# A table of crystals that contain indium and their bulk modulus, minimum optical phonon frequency, shear modulus and volume per atom

This table collects 18 crystals that contain indium together with their bulk modulus, minimum optical phonon frequency, shear modulus and volume per atom. The values come from calculations with MACE-MPA-0, run in MACE.

| crystal | structure | bulk modulus (GPa) | min. optical phonon at Γ (cm⁻¹) | shear modulus (GPa) | volume per atom (Å³) |
|---|---|---|---|---|---|
| ScInN2 | Pmm2 | 168.96 | 84 | 105 | 12.21 |
| LuGa2InO6 | Cm | 121.69 | 78 | 56 | 12.42 |
| Sc3InO6 | Cm | 143.16 | 66 | 52 | 12.69 |
| Li4In2CoAu | R3m | 52.20 | 58 | 26 | 16.32 |
| InAg6Sn | P-6m2 | 63.90 | 54 | 20 | 19.25 |
| AlIn2As2N | P3m1 | 71.88 | 50 | 27 | 22.49 |
| InPt2As | Pmn2_1 | 133.37 | 48 | 33 | 18.46 |
| Al2InAs3 | Cm | 68.39 | 47 | 29 | 25.32 |
| Al2GaInSbAs3 | Amm2 | 59.74 | 44 | 27 | 26.37 |
| Al2GaInSb4 | Pm | 47.70 | 41 | 23 | 31.35 |
| La3In | Cu3Au type | 36.55 | 40 | 22 | 32.69 |
| AlGaIn3Sb5 | Cm | 44.38 | 39 | 20 | 33.42 |
| V4InAuSe8 | F-43m | 65.66 | 37 | 13 | 22.65 |
| Nb6GaIn | Pm-3 | 115.83 | 37 | 59 | 18.13 |
| InAu2Sn2Sb | P-4m2 | 64.51 | 34 | 7 | 26.14 |
| Ta3Nb3In2 | Pmm2 | 115.03 | 32 | 48 | 18.78 |
| Ga3In4As5P2 | R3m | 55.44 | 27 | 24 | 26.41 |
| La2ScInO6 | P4/mmm | 155.90 | -260 | 75 | 14.02 |

Crystals with a larger volume per atom mostly have a lower bulk modulus. Here is one case that does not fit: the volume per atom is 25.32 Å³ for Al2InAs3 and 16.32 Å³ for Li4In2CoAu, while the bulk modulus is 68.39 GPa for Al2InAs3 and 52.20 GPa for Li4In2CoAu, so Al2InAs3 has the higher bulk modulus of the two. If you take only the 3 crystals that contain scandium, their volume per atom averages 12.97 Å³, compared with 23.35 Å³ for the rest. A quick word on reading this table: a negative phonon frequency here stands for an imaginary frequency. It tells us that the structure is not stable in this form. One caution: these calculations can't show whether every crystal here can be made. Some are only known on paper.